## Table: mean nearest-neighbour distance and surface energy for films that contain silver

The table lists 10 films that contain silver. For each, the mean nearest-neighbour distance and surface energy come from PBEsol calculations run in VASP.

```
crystal          crystal structure    film  mean nearest-neighbour distance (Å)  surface energy (J/m²)
Mg2Ag(001)                  I4/mmm  10.1 Å                               2.8125                   0.79
Ag2Pd(100)                    C2/m  16.9 Å                               2.7644                   1.55
CuAg3Sn2(010)                 Immm   8.4 Å                               2.7285                   0.87
AgPt(11-20)                   R-3m   9.7 Å                               2.7063                   1.79
Ag2Te(001)                  P2_1/c   3.8 Å                               2.6412                   0.49
NiAg3(110)                  P4/mmm   6.0 Å                               2.6110                   1.32
NiAg(11-20)                WC type   5.4 Å                               2.4440                   1.45
AlInAg2Se4(100)                I-4   9.0 Å                               2.4349                   0.61
InAgO2(11-20)                 R-3m   4.9 Å                               2.0409                   0.99
CuAgO(100)                  P4_322   8.8 Å                               1.9016                   0.79
```

I see no clear link between the mean nearest-neighbour distance and the surface energy here. Ag2Te(001) and NiAg3(110) show that a similar mean nearest-neighbour distance need not mean a similar surface energy: 2.6412 Å and 2.6110 Å, but 0.49 J/m² and 1.32 J/m².